# Crystals of space group I-4: calculated band gap, volume per atom and density

Calculations were carried out with VASP at the PBEsol level for 14 crystals of space group I-4. The band gap, volume per atom and density obtained are listed below. The mean atomic mass is not a result of the calculations but follows directly from the chemical formula.

| crystal | band gap (eV) | volume per atom (Å³) | density (g/cm³) | mean atomic mass (u) |
|---|---|---|---|---|
| KGa2AuTe4 | 0.0 | 31.7 | 5.795 | 110.7 |
| Zn2SiSnSb4 | 0.2 | 29.1 | 5.459 | 95.6 |
| Cd2GeSnAs4 | 0.0 | 26.5 | 5.600 | 89.5 |
| ZnCuAgSnSe4 | 0.0 | 24.1 | 5.772 | 83.9 |
| Ga5SbP4 | 1.3 | 21.5 | 4.588 | 59.4 |
| Al2AgAuS4 | 1.2 | 20.5 | 4.925 | 60.9 |
| CuAgHgSiS4 | 0.4 | 20.2 | 5.436 | 66.0 |
| MgSi2GeP4 | 0.0 | 20.0 | 2.870 | 34.6 |
| Al2CuAuS4 | 1.2 | 19.2 | 4.789 | 55.3 |
| VAg4O4 | 0.0 | 14.3 | 7.055 | 60.7 |
| SrCaHfNbO6 | 0.0 | 12.8 | 6.419 | 49.5 |
| SrCaHfTiO6 | 2.9 | 12.2 | 6.108 | 45.0 |
| Zr2HfNbO8 | 0.0 | 10.9 | 7.389 | 48.5 |
| ScNbGe2O8 | 3.0 | 10.0 | 5.710 | 34.3 |

Crystals with a larger volume per atom tend to have a higher mean atomic mass as well. MgSi2GeP4 goes against this: its volume per atom is larger than that of SrCaHfNbO6 (20.0 Å³ against 12.8 Å³), yet its mean atomic mass is lower (34.6 u against 49.5 u). A pair with closely matching volumes per atom is formed by CuAgHgSiS4 (20.2 Å³) and MgSi2GeP4 (20.0 Å³). Their mean atomic masses are nevertheless clearly apart, at 66.0 u and 34.6 u.

The band gaps from PBEsol are in most cases smaller than those found by measurement. Such calculations leave open whether all of these crystals can be produced, and some of them exist only on paper.